Here you find 8 crystals of space group R32 that contain oxygen with their band gap and mean nearest-neighbour distance, all calculated with PBEsol using Quantum ESPRESSO.

| crystal | band gap (eV) | mean nearest-neighbour distance (Å) |
|---|---|---|
| CaZrRu2O6 | 0.000 | 2.03 |
| SrSc2NbO6 | 0.000 | 2.00 |
| VAlO3 | 0.000 | 1.92 |
| LaY3O6 | 4.163 | 2.24 |
| NaLiTa2O6 | 3.010 | 2.02 |
| KLiTa2O6 | 2.570 | 2.07 |
| RbLiTa2O6 | 2.342 | 2.11 |
| LaAlFe2O6 | 0.000 | 1.89 |

Along NaLiTa2O6 3.010 eV, KLiTa2O6 2.570 eV, RbLiTa2O6 2.342 eV only one element is replaced, each time by the next one down the same group, and the band gap goes down every time. Crystals with a larger mean nearest-neighbour distance mostly have a larger band gap as well. Not every pair fits. The band gap of RbLiTa2O6 is smaller than that of NaLiTa2O6 (2.342 eV against 3.010 eV), although the mean nearest-neighbour distance of RbLiTa2O6 is larger (2.11 Å against 2.02 Å).